# Computed volume per atom and lattice parameter b for a set of crystals of space group Immm that contain selenium

For each of 16 crystals of space group Immm that contain selenium, the table gives the volume per atom and lattice parameter b as calculated with PBEsol in SIESTA.

<table>
<tr><th>crystal</th><th>volume per atom (Å³)</th><th>b (Å)</th></tr>
<tr><td>Pb3Se2S</td><td>27.957</td><td>6.075</td></tr>
<tr><td>Ge3Se2S</td><td>21.282</td><td>5.547</td></tr>
<tr><td>Zn3Te2Se</td><td>21.674</td><td>5.576</td></tr>
<tr><td>Lu2Se3</td><td>26.373</td><td>5.533</td></tr>
<tr><td>Cd3Te2Se</td><td>25.616</td><td>5.905</td></tr>
<tr><td>Al2Se3</td><td>21.346</td><td>5.227</td></tr>
<tr><td>La2YSe3</td><td>26.228</td><td>5.958</td></tr>
<tr><td>MgPb2TeSe2</td><td>27.850</td><td>6.076</td></tr>
<tr><td>BiSbSe3</td><td>26.359</td><td>5.932</td></tr>
<tr><td>Sn3Se2S</td><td>26.052</td><td>5.936</td></tr>
<tr><td>Rb2PtSe2</td><td>28.274</td><td>7.446</td></tr>
<tr><td>In2Se3</td><td>26.270</td><td>5.710</td></tr>
<tr><td>Zn3Se2S</td><td>17.335</td><td>5.184</td></tr>
<tr><td>ZnPb2TeSe2</td><td>26.757</td><td>6.012</td></tr>
<tr><td>Cd3Se2S</td><td>21.293</td><td>5.550</td></tr>
<tr><td>HgPb2TeSe2</td><td>28.253</td><td>6.064</td></tr>
</table>

- A larger lattice parameter b mostly goes with a larger volume per atom in these crystals.
- A deviation: Cd3Te2Se has lattice parameter b 5.905 Å and volume per atom 25.616 Å³, while Lu2Se3 has lattice parameter b 5.533 Å and volume per atom 26.373 Å³. Although the lattice parameter b of Cd3Te2Se is larger, its volume per atom is smaller.
- The volume per atom ranges from 17.335 Å³ for Zn3Se2S to 28.274 Å³ for Rb2PtSe2.